Computed distance to the site's neighbours and density of states near the Fermi level for a set of point defects in crystals that contain indium

In this example, 8 point defects in crystals that contain indium are compared. Their distance to the site's neighbours and density of states near the Fermi level were calculated with r2SCAN, using VASP 6.6.1.

| crystal | crystal structure | defect | mean distance to neighbours (Å) | DOS within 0.4 eV of the Fermi level (states/eV per atom) |
|---|---|---|---|---|
| InTl | R-3m | 6.25% Cd | 3.37 | 0.573 |
| InSb | Cmcm | 16.7% Ga | 3.22 | 0.374 |
| Al2In | CdI2 type | Ga-doped, cell of 27 atoms | 3.01 | 0.394 |
| Ga2InAu2 | P6_3/mmc | 25% Cd | 2.85 | 0.337 |
| InNi | CsCl type | 25% Co | 2.71 | 0.372 |
| InPd5P | P4/mmm | 16.7% As | 2.48 | 0.200 |
| Al2In2PN3 | Pmm2 | 16.7% Ge | 2.39 | 0.251 |
| Al3In3P2N4 | P3m1 | 16.7% Ge | 2.11 | 0.098 |

For InTl with 6.25% Cd, the distance to the site's neighbours is largest in the table, at 3.37 Å. For Al3In3P2N4 with 16.7% Ge, it is smallest, at 2.11 Å. A higher density of states near the Fermi level mostly goes with a larger distance to the site's neighbours in this table, but not in every case. An exception to this tendency is formed by Ga-doped Al2In and InSb with 16.7% Ga. The density of states near the Fermi level of Ga-doped Al2In is higher (0.394 states/eV per atom against 0.374 states/eV per atom), yet its distance to the site's neighbours (3.01 Å) is smaller than that of InSb with 16.7% Ga (3.22 Å).